## A table of minimum direct gaps for crystals that contain silicon

This table brings together 7 crystals that contain silicon and their minimum direct gaps. The numbers come from revPBE+D3(BJ) calculations run in SIESTA. For the geometry, we relied on structures that had already been relaxed with PBEsol. We did not calculate the mean atomic mass. It is simply worked out from the chemical formula.

```json
[
  {"crystal": "SiO2", "structure": "P6_3/mmc", "minimum direct gap (eV)": 6.3, "mean atomic mass (u)": 20},
  {"crystal": "Si2GeO6", "structure": "C222", "minimum direct gap (eV)": 4.8, "mean atomic mass (u)": 25},
  {"crystal": "SiGeO4", "structure": "P2_1", "minimum direct gap (eV)": 4.3, "mean atomic mass (u)": 27},
  {"crystal": "Si3CO8", "structure": "Cmmm", "minimum direct gap (eV)": 2.1, "mean atomic mass (u)": 19},
  {"crystal": "Si3GeC4", "structure": "Amm2", "minimum direct gap (eV)": 1.5, "mean atomic mass (u)": 26},
  {"crystal": "Si3SnC4", "structure": "Amm2", "minimum direct gap (eV)": 1.3, "mean atomic mass (u)": 31},
  {"crystal": "Si3PbC4", "structure": "Amm2", "minimum direct gap (eV)": 1.2, "mean atomic mass (u)": 42}
]
```

The mean atomic mass and the minimum direct gap mostly pull in opposite directions here: a higher mean atomic mass usually comes with a smaller minimum direct gap. Si2GeO6 goes against this: its mean atomic mass is higher than that of Si3CO8 (25 u against 19 u), yet its minimum direct gap is larger (4.8 eV against 2.1 eV). The minimum direct gap ranges from 1.2 eV for Si3PbC4 up to 6.3 eV for SiO2. On average, the minimum direct gap is 1.5 eV for the 4 crystals that contain carbon and 5.1 eV for the rest. With only one element changing down its group, the minimum direct gap drops steadily: Si3GeC4 1.5 eV, Si3SnC4 1.3 eV, Si3PbC4 1.2 eV.